**Net spin moments per atom of crystals that contain iron**

The table collects LAK results from VASP for the net spin moments per atom of 8 crystals that contain iron. Before these calculations, the crystal structures are relaxed with PBE. The mean atomic mass is fixed by the formula and needs no calculation.

```
crystal               mean atomic mass (u)  net moment per atom (μB)
MnFeCo5Pt (Pmmm)                     75.07                       2.0
FeNi (C2/m)                          57.27                       1.8
Fe5SiB2 (I4/mcm)                     41.12                       1.5
FeNi2Pt (P-6m2)                      92.08                       1.2
Fe2PbAs2H2O10 (C2/m)                 37.10                       0.6
Ba2TaFeO6 (P4/mmm)                   60.74                       0.5
Fe2RuBiO6 (R3)                       51.77                       0.1
MnFeAs (P4/nmm)                      61.90                       0.0
```

Knowing the mean atomic mass of a crystal here says little about its net spin moment per atom. MnFeCo5Pt has the largest net spin moment per atom in the table (2.0 μB), and MnFeAs has the smallest net spin moment per atom (0.0 μB). Averaged over the 3 crystals that contain oxygen, the net spin moment per atom is 0.4 μB, compared with 1.3 μB for the rest.